**A table of distance to the site's neighbours, maximum gap near the Fermi level and change in volume per atom for point defects in crystals that contain nitrogen**

We calculated the distance to the site's neighbours, maximum gap near the Fermi level and change in volume per atom of 13 point defects in crystals that contain nitrogen with r2SCAN. The calculations used the unnamed code. The table gives the results.

| crystal | crystal structure | defect | mean distance to neighbours (Å) | max. gap near the Fermi level (eV) | change in volume (%) |
|---|---|---|---|---|---|
| AlGaIn2N4 | Cm | 25% Si | 1.79 | 1.15 | -0.7 |
| Mg2InSbN4 | Pmn2_1 | As-doped, cell of 32 atoms | 1.82 | 1.69 | -2.1 |
| Zn2PN3 | Cmc2_1 | Sn-doped, cell of 36 atoms | 2.01 | 2.58 | 4.1 |
| Li2MnN2 | P-3m1 | 12.5% C | 2.02 | 0.55 | 1.5 |
| GaN | wurtzite | 6.25% Re | 2.03 | 2.51 | 1.3 |
| Li4HN | I4_1/a | C-doped, cell of 60 atoms | 2.14 | 1.00 | 1.4 |
| PtN2 | Pa-3 | Sn-doped, cell of 24 atoms | 2.16 | 1.37 | 2.3 |
| InN | wurtzite | 5.56% Pb | 2.23 | 0.20 | 1.2 |
| YAl2N3 | P2_1/m | C-doped, cell of 24 atoms | 2.27 | 1.57 | 1.2 |
| ZnAlNO | Pca2_1 | As-doped, cell of 32 atoms | 2.29 | 1.92 | 5.2 |
| Y3In2N5 | R-3m | Pb-doped, cell of 30 atoms | 2.50 | 0.84 | 1.9 |
| YScInN3 | P3m1 | Ba-doped, cell of 36 atoms | 2.59 | 1.33 | 2.6 |
| Th2BrN2Cl | P2_1/m | S-doped, cell of 24 atoms | 3.51 | 2.52 | -1.6 |

Change in volume per atom and distance to the site's neighbours vary without a clear pattern across the table. For change in volume per atom, As-doped ZnAlNO stands at the top with 5.2 %. As-doped Mg2InSbN4 stands at the bottom with -2.1 %.